**Change in volume per atom and substitution energy across antimony-doped crystals that contain sulfur, calculated values**

For 16 antimony-doped crystals that contain sulfur I calculated the change in volume per atom and substitution energy with PET-MAD-S 1.6 in UPET 0.3.1. The results are in the table that follows.

| crystal | crystal structure | defect | change in volume (%) | substitution energy (eV) |
|---|---|---|---|---|
| Nb3S4 | P6_3/m | Sb-doped, cell of 28 atoms | 3.677 | 4.378 |
| CuCSN | R3m | Sb-doped, cell of 32 atoms | 3.090 | 1.664 |
| Sn2Pb3Se3S2 | Cm | Sb-doped, cell of 30 atoms | 2.188 | 1.241 |
| Mg2Hg2SeS3 | Fmm2 | Sb-doped, cell of 32 atoms | 2.155 | 2.531 |
| Hg4Se3S | P3m1 | Sb-doped, cell of 32 atoms | 1.995 | 1.095 |
| Sn2Pb3SeS4 | Cm | Sb-doped, cell of 30 atoms | 1.857 | 0.915 |
| Pb3SeS2 | P-3m1 | Sb-doped, cell of 24 atoms | 1.652 | 1.852 |
| Cd2Hg2SeS3 | R3m | Sb-doped, cell of 32 atoms | 1.248 | 1.063 |
| Hf2Sn2TeS7 | Cm | Sb-doped, cell of 24 atoms | 0.953 | 4.487 |
| Cu2ZnSnS4 | I-4 | Sb-doped, cell of 32 atoms | 0.701 | 1.364 |
| CdPbS2 | R-3m | Sb-doped, cell of 28 atoms | 0.373 | 1.298 |
| TiSn3S8 | R-3m | Sb-doped, cell of 48 atoms | 0.152 | 0.723 |
| Pb3TeSeS | P3m1 | Sb-doped, cell of 24 atoms | -0.430 | 1.157 |
| PbSnS2 | P4/mmm | Sb-doped, cell of 32 atoms | -0.574 | 1.650 |
| CdPbSeS | R3m | Sb-doped, cell of 28 atoms | -0.738 | 1.380 |
| SnPb5Te4S2 | Pm | Sb-doped, cell of 24 atoms | -0.813 | 1.434 |

I find the largest change in volume per atom for Sb-doped Nb3S4, 3.677 %, and the smallest change in volume per atom for Sb-doped SnPb5Te4S2, -0.813 %. Knowing the substitution energy of a crystal in this set tells me little about its change in volume per atom. Averaged over the 3 crystals that contain tellurium, the change in volume per atom is -0.097 %, against 1.367 % for the rest. The defect energies apply to neutral defects and to atoms exchanged with the pure elements.